Films with (11-20) faces that contain arsenic compared by surface energy, band gap, electron affinity and mean nearest-neighbour distance

We calculated the surface energy, band gap, electron affinity and mean nearest-neighbour distance of 11 films with (11-20) faces that contain arsenic with r2SCAN, using VASP 6.6.1, and list them in the table.

\begin{tabular}{lrrrrrr}
\hline
crystal & crystal structure & film & surface energy (J/m²) & band gap (eV) & electron affinity (eV) & mean nearest-neighbour distance (Å) \\
\hline
Al5SbAs3P(11-20) & R3m & 8.1 Å & 0.755 & 1.233 & 4.2 & 2.43 \\
AlGaInAs3(11-20) & P3m1 & 4.2 Å & 0.541 & 2.047 & 3.6 & 2.43 \\
GaAs(11-20) & wurtzite & 6.1 Å & 0.672 & 1.146 & 4.4 & 2.43 \\
Al4GaSb2As3(11-20) & R3m & 4.2 Å & 0.546 & 1.992 & 3.6 & 2.44 \\
LuZnCuAs2(11-20) & P3m1 & 4.0 Å & 0.772 & 1.414 & 3.3 & 2.48 \\
Al3GaBiAs3(11-20) & R3m & 6.2 Å & 0.668 & 0.282 & 4.8 & 2.48 \\
AlInAs2(11-20) & P3m1 & 10.4 Å & 0.584 & 1.534 & 3.9 & 2.49 \\
Ga2In3Sb2As3(11-20) & R3m & 4.3 Å & 0.403 & 1.596 & 3.6 & 2.54 \\
AlGa2Sb2As(11-20) & P3m1 & 8.5 Å & 0.564 & 1.043 & 4.0 & 2.54 \\
In2AsP(11-20) & P3m1 & 6.3 Å & 0.609 & 1.423 & 4.1 & 2.56 \\
InAs(11-20) & wurtzite & 6.4 Å & 0.546 & 1.333 & 4.1 & 2.63 \\
\hline
\end{tabular}

At 4.8 eV, the electron affinity of Al3GaBiAs3(11-20) is the largest in the table. At the other end stands LuZnCuAs2(11-20), whose electron affinity of 3.3 eV is the smallest. On the whole, the band gap is smaller where the electron affinity is larger, although the rule is not strict. Not every pair fits, however. Compared with AlGa2Sb2As(11-20), Al5SbAs3P(11-20) has the larger electron affinity, 4.2 eV against 4.0 eV, and still its band gap of 1.233 eV is larger than the 1.043 eV of AlGa2Sb2As(11-20).